Band gap, density and effective electron mass across crystals that contain selenium

For 14 crystals that contain selenium, the band gap, density and effective electron mass given here were computed with PBE+D4, using CP2K 2026.2. The mean atomic mass in the table is not a calculated result but follows directly from the chemical formula.

\begin{tabular}{lrrrrr}
\hline
crystal & structure & band gap (eV) & mean atomic mass (u) & density (g/cm³) & electron mass (mₑ) \\
\hline
CdSe & zinc blende & 0.6 & 96 & 5.5 & 0.05 \\
ZnCd3Te2Se2 & Cmm2 & 0.5 & 102 & 5.6 & 0.06 \\
GaInSe2 & P6\_3mc & 0.4 & 86 & 5.3 & 0.08 \\
Cd2SeS & P-4m2 & 0.7 & 84 & 5.1 & 0.08 \\
Cd5Se2S3 & R3m & 0.6 & 82 & 5.1 & 0.09 \\
Cd4SeS3 & P-43m & 0.9 & 78 & 4.9 & 0.10 \\
Zn8Te4Se3S & I-4m2 & 0.9 & 81 & 5.4 & 0.10 \\
Zn8Te4SeS3 & I-4m2 & 0.9 & 76 & 5.2 & 0.11 \\
MgZn2Se3 & I-4m2 & 1.6 & 65 & 4.5 & 0.12 \\
MgZnSe2 & R3m & 1.5 & 62 & 4.2 & 0.12 \\
MgZnSe2 & Cm & 1.7 & 62 & 4.2 & 0.14 \\
Al2Se3 & R3 & 1.1 & 58 & 4.0 & 0.18 \\
BaMgSe2 & R-3m & 1.7 & 80 & 4.8 & 0.41 \\
Na4SrSe2F2 & P4/mmm & 1.2 & 42 & 2.5 & 0.42 \\
\hline
\end{tabular}

On the whole, the effective electron mass runs against the mean atomic mass. Where the mean atomic mass is higher, the effective electron mass is usually smaller. Among the crystals that break the pattern are BaMgSe2 and MgZnSe2 (R3m), where a higher mean atomic mass for BaMgSe2 (80 u against 62 u) goes with a larger effective electron mass (0.41 mₑ against 0.12 mₑ). The effective electron mass ranges from 0.05 mₑ for CdSe to 0.42 mₑ for Na4SrSe2F2.